## Table of band gaps for crystals of space group I-42m

The band gaps shown for these 8 crystals of space group I-42m come from LDA calculations run in SIESTA 5.4.2. The crystal structures were relaxed with r2SCAN beforehand. The mean atomic mass is derived from the formula alone.

| crystal | band gap (eV) | mean atomic mass (u) |
|---|---|---|
| CaLi2SiO4 | 5.4 | 18.25 |
| KNa2AsO4 | 3.6 | 28.00 |
| BaCaHf2O6 | 4.0 | 63.04 |
| NbCu3Se4 | 0.2 | 74.93 |
| CoCu2SnSe4 | 0.0 | 77.58 |
| HfCoCu2Se4 | 0.0 | 85.05 |
| TaCu3Se4 | 0.4 | 85.93 |
| CaRu4Sn6 | 0.0 | 105.15 |

- For the 3 crystals that contain oxygen, the mean band gap comes to 4.3 eV. For the others it comes to 0.1 eV.
- A larger band gap mostly goes with a lower mean atomic mass.
- TaCu3Se4 has a larger band gap than CoCu2SnSe4 (0.4 eV against 0.0 eV). Its mean atomic mass, at 85.93 u, is nevertheless higher than the 77.58 u of CoCu2SnSe4.

Measured band gaps are usually larger than those calculated with LDA.